For 11 tellurium-doped crystals that contain selenium, the distance to the site's neighbours and maximum gap near the Fermi level were calculated with rev-vdW-DF2 using VASP 6.6.1, and the results are collected in the table below.

| crystal | crystal structure | defect | mean distance to neighbours (Å) | max. gap near the Fermi level (eV) |
|---|---|---|---|---|
| PbSe | Cmcm | Te-doped, cell of 24 atoms | 3.1846 | 0.728 |
| SbSeI | P2_1/c | Te-doped, cell of 36 atoms | 2.9869 | 1.021 |
| GeSnSe2 | Pmn2_1 | Te-doped, cell of 32 atoms | 2.9671 | 0.423 |
| SnSe2 | CdI2 type | Te-doped, cell of 27 atoms | 2.9244 | 0.225 |
| Hf2Se3S | Pm | Te-doped, cell of 24 atoms | 2.8797 | 0.281 |
| ZrSe2 | CdI2 type | Te-doped, cell of 27 atoms | 2.7868 | 0.345 |
| WSe2 | P6_3/mmc | Te-doped, cell of 24 atoms | 2.7369 | 0.328 |
| HgSe | P3_221 | Te-doped, cell of 24 atoms | 2.7168 | 0.566 |
| Mo2SeS3 | P2_1/m | Te-doped, cell of 24 atoms | 2.7073 | 0.705 |
| MoSeS | P-3m1 | Te-doped, cell of 36 atoms | 2.7020 | 0.592 |
| Ga3InSe4 | P3m1 | Te-doped, cell of 32 atoms | 2.6592 | 0.387 |

Of the crystals in the table, Te-doped SbSeI has the largest maximum gap near the Fermi level (1.021 eV) and Te-doped SnSe2 the smallest maximum gap near the Fermi level (0.225 eV). The maximum gap near the Fermi level and the distance to the site's neighbours do not appear to be related in any clear way for these crystals.